The table below gives mean nearest-neighbour distance, maximum zone-centre phonon frequency without LO shift and minimum optical phonon frequency for 9 crystals of space group R-3m that contain oxygen, all calculated with PBEsol using the unnamed code.

| crystal | mean nearest-neighbour distance (Å) | max. phonon at Γ, no LO shift (cm⁻¹) | min. optical phonon at Γ (cm⁻¹) |
|---|---|---|---|
| NiAuO2 | 1.9700 | 570 | 118.82 |
| VSiO2 | 1.8497 | 649 | 200.43 |
| NiAgO2 | 1.9695 | 564 | 92.74 |
| NaAlO2 | 2.0390 | 665 | 197.71 |
| MgCrO2 | 2.0766 | 528 | 270.67 |
| Y2CO | 2.4496 | 563 | 129.58 |
| InCu3O2 | 1.9363 | 610 | 73.91 |
| Ba3P2O8 | 1.8056 | 1021 | 59.57 |
| NiCuO2 | 1.8431 | 654 | 141.85 |

Of all entries, Y2CO has the largest mean nearest-neighbour distance, at 2.4496 Å, and Ba3P2O8 has the smallest, at 1.8056 Å. Crystals with a higher maximum zone-centre phonon frequency without LO shift mostly have a smaller mean nearest-neighbour distance, though not in every case. One exception is NaAlO2: its maximum zone-centre phonon frequency without LO shift is higher than that of InCu3O2 (665 cm⁻¹ against 610 cm⁻¹), yet its mean nearest-neighbour distance is larger (2.0390 Å against 1.9363 Å). In the series NiCuO2 1.8431 Å, NiAgO2 1.9695 Å, NiAuO2 1.9700 Å, only one element changes, moving down its group, and the mean nearest-neighbour distance goes up every time. With almost equal maximum zone-centre phonon frequencies without LO shift, 570 cm⁻¹ for NiAuO2 and 563 cm⁻¹ for Y2CO, the two still differ clearly in mean nearest-neighbour distance: 1.9700 Å against 2.4496 Å.